I calculated the minimum direct gaps of 19 crystals of space group P4/nmm with LDA, using GPAW, and the values are collected below. Unlike the other columns, the mean atomic mass follows directly from the formula.

| crystal | minimum direct gap (eV) | mean atomic mass (u) |
|---|---|---|
| PbO | 2.21 | 111.6 |
| BaCdSbF | 0.16 | 97.6 |
| BaIF | 3.66 | 94.4 |
| PbClF | 3.20 | 87.2 |
| SrAgTeF | 1.33 | 85.5 |
| BaO | 3.38 | 76.7 |
| BaAgSF | 1.41 | 74.1 |
| NaCuTe | 0.73 | 71.4 |
| BaClF | 5.08 | 63.9 |
| SrBrF | 4.88 | 62.2 |
| WO3 | 0.52 | 58.0 |
| RbLiSe | 2.49 | 57.1 |
| NaMgSb | 1.15 | 56.4 |
| SrO | 3.69 | 51.8 |
| ScInN2 | 0.47 | 46.9 |
| YClO | 5.17 | 46.8 |
| RbLiS | 2.99 | 41.5 |
| NaCuS | 0.43 | 39.5 |
| CaClF | 5.33 | 31.5 |

The minimum direct gap and the mean atomic mass do not appear to be related in any clear way here. Taking the 4 crystals that contain chlorine separately, I get a mean minimum direct gap of 4.70 eV. The other crystals average 1.97 eV.

The largest minimum direct gap I found is that of CaClF (5.33 eV). The smallest minimum direct gap is that of BaCdSbF (0.16 eV). BaIF and SrO have nearly the same minimum direct gap (3.66 eV and 3.69 eV) but clearly different mean atomic masses (94.4 u and 51.8 u).